# Results for crystals that contain potassium: band gaps

Listed below are the band gaps of 11 crystals that contain potassium, as calculated with r2SCAN using VASP 6.6.1. All calculations were performed on structures previously relaxed with LDA. The mean atomic mass is not a calculated quantity. It follows directly from the chemical formula.

```
crystal       structure  mean atomic mass (u)  band gap (eV)
KGaF4             I-4m2                 30.80           6.33
K3N            P6_3/mmc                 32.83           0.00
K3TaSb2O9         P-3m1                 45.72           2.21
K3As           P6_3/mmc                 48.05           0.62
KGe3P3           Pmc2_1                 49.99           1.22
K2Se       antifluorite                 52.39           2.77
K2ICl              C2/m                 60.14           4.80
CsKO       half-Heusler                 62.67           2.43
KTlTeCl6       P4_2/mmc                 64.86           2.46
K2PtS2             Immm                 67.48           1.53
K3Bi           P6_3/mmc                 81.57           0.57
```

Within this set, the band gaps and mean atomic masses show no evident correlation. The band gap is largest for KGaF4 (6.33 eV) and smallest for K3N (0.00 eV).